**Calculated volume per atom, band gap and effective electron mass of crystals that contain germanium**

This entry collects volume per atom, band gap and effective electron mass for 12 crystals that contain germanium. The values come from PBEsol calculations carried out in VASP 6.6.1.

```
crystal            volume per atom (Å³)  band gap (eV)  electron mass (mₑ)
Hf2Ge3O10 (C2/m)                 10.678          1.616                0.35
Cd2GeO4 (I-42d)                  14.382          1.041                0.21
Si3Ge2SnN8 (C2/m)                 9.645          1.229                0.34
LaYSiGeO7 (P1)                   14.131          4.333                0.49
SiGe2Sn3N8 (C2/m)                11.267          1.069                0.15
Si6GeSn5N16 (P1)                 13.019          1.705                0.34
Hf2GeSnO8 (I-4m2)                12.194          3.159                0.42
HgGeH2O4 (Pmc2_1)                 9.658          0.413                0.23
MgGe3O4 (P2_1/m)                 13.041          1.135                0.44
Cs2Ge2I3Br3 (Cm)                 37.485          0.466                0.11
Li8GeO6 (R-3)                     8.033          4.236                0.65
CaMg7Ge4 (P-43m)                 22.463          0.414                0.24
```

Li8GeO6 has the largest effective electron mass in the table, at 0.65 mₑ, while Cs2Ge2I3Br3 has the smallest, at 0.11 mₑ. Where the effective electron mass is larger, the band gap is usually larger too, although the relation is not strict. MgGe3O4 and Si6GeSn5N16 run against this trend. The effective electron mass of MgGe3O4 is larger (0.44 mₑ versus 0.34 mₑ), while its band gap is smaller (1.135 eV versus 1.705 eV). Another exception is CaMg7Ge4, whose effective electron mass of 0.24 mₑ is larger than the 0.15 mₑ of SiGe2Sn3N8, while its band gap of 0.414 eV is nonetheless smaller than that of SiGe2Sn3N8, which is 1.069 eV. Among the 7 crystals that contain oxygen, the effective electron mass averages 0.40 mₑ. Among the remaining crystals it averages 0.24 mₑ. Measured band gaps are generally larger than those obtained with PBEsol.